The birefringence, bulk modulus, mean nearest-neighbour distance and transverse speed of sound of 13 crystals of space group I4mm were computed with PBEsol. VASP was used for all runs, and the table shows the results.

| crystal | birefringence, extraordinary less ordinary index | bulk modulus (GPa) | mean nearest-neighbour distance (Å) | transverse speed of sound (km/s) |
|---|---|---|---|---|
| Cs2TeBrCl5 | 0.05 | 11 | 2.822 | 1.30 |
| Cs3RbI2Br2 | -0.01 | 14 | 3.715 | 1.33 |
| Sr4H4Br3Cl | 0.01 | 39 | 2.694 | 2.31 |
| LaAlPbO4 | -0.09 | 157 | 2.091 | 2.77 |
| K4Li4Se3S | -0.05 | 27 | 2.789 | 2.49 |
| Sr4H4BrCl3 | 0.00 | 42 | 2.665 | 2.52 |
| CaLaAlO4 | 0.03 | 168 | 2.042 | 4.13 |
| K4Li4SeS3 | -0.04 | 29 | 2.742 | 2.83 |
| CsRb3I2Br2 | -0.01 | 15 | 3.649 | 1.36 |
| Cs2TeICl5 | 0.11 | 11 | 2.854 | 1.25 |
| BaLaAlO4 | 0.03 | 147 | 2.123 | 3.31 |
| K4Li4Te3S | -0.07 | 21 | 2.884 | 2.08 |
| K4Li4TeS3 | -0.04 | 26 | 2.765 | 2.58 |

- The birefringence does not follow the transverse speed of sound in any clear way here.
- Of the crystals in the table, 4 contain chlorine. They average 0.04 in birefringence. The remaining crystals average -0.03.
- Cs2TeICl5 has the highest birefringence in the table, 0.11. LaAlPbO4 has the lowest, -0.09.